Minimum optical phonon frequency, mean nearest-neighbour distance and maximum zone-centre phonon frequency without LO shift for crystals that contain cobalt

Included here are 10 crystals that contain cobalt, each with its minimum optical phonon frequency, mean nearest-neighbour distance and maximum zone-centre phonon frequency without LO shift. The calculations were carried out in MACE at the MACE-MPA-0 level.

```
crystal      structure  min. optical phonon at Γ (cm⁻¹)  mean nearest-neighbour distance (Å)  max. phonon at Γ, no LO shift (cm⁻¹)
Co4PdSi10       I4/mmm                             77.1                                2.328                                   365
Al8CoCu3          C222                             74.2                                2.497                                   332
CoIrRu            P3m1                             99.3                                2.595                                   217
AlCo             P2_13                            134.1                                2.403                                   360
CoPdRu2Si8        P4mm                             77.6                                2.398                                   366
TiCo3Pt3Mo       P-4m2                            101.5                                2.645                                   248
TaCo6SiGe          P-6                            -44.7                                2.398                                   297
Co2Ni3Si10        Immm                             82.7                                2.322                                   355
CoNi3Cu2Sn2         Pm                             84.7                                2.593                                   221
V6CoCu           P-6m2                            -85.0                                2.578                                   200
```

TiCo3Pt3Mo has the largest mean nearest-neighbour distance of all entries, at 2.645 Å. At the other end is Co2Ni3Si10, with 2.322 Å. As a rule, though not without exception, a larger mean nearest-neighbour distance is accompanied by a lower maximum zone-centre phonon frequency without LO shift in this set. One counter-example is TiCo3Pt3Mo, whose mean nearest-neighbour distance of 2.645 Å is larger than the 2.578 Å of V6CoCu. Even so, its maximum zone-centre phonon frequency without LO shift is higher, at 248 cm⁻¹ compared with 200 cm⁻¹.

Where a phonon frequency in the table is negative, it should be read as an imaginary frequency, and the structure is then not stable as it stands.